## Films with (10-10) faces: work function and surface energy

For 7 films with (10-10) faces, work function and surface energy were calculated with PBEsol, using VASP. The results are collected below.

```
crystal         crystal structure    film  work function (eV)  surface energy (J/m²)
In5Sn(10-10)                  R32   4.9 Å                 4.2                    0.5
CdNiSn2(10-10)              P-3m1   3.7 Å                 4.4                    0.8
MgAl(10-10)                  R-3m   6.1 Å                 3.9                    0.9
IrSn(10-10)             NiAs type  13.8 Å                 4.5                    1.4
TiC(10-10)               P6_3/mmc   9.3 Å                 3.7                    2.0
NiCu(10-10)                  R-3m   4.3 Å                 4.9                    2.3
CsC8(10-10)                P6/mmm  12.9 Å                 2.9                    2.6
```

No crystal in the table exceeds the surface energy of CsC8(10-10), 2.6 J/m², and none falls below that of In5Sn(10-10), 0.5 J/m². Compared crystal by crystal, work function and surface energy follow no recognizable pattern. The 3 crystals that contain tin have a mean surface energy of 0.9 J/m², the others one of 1.9 J/m².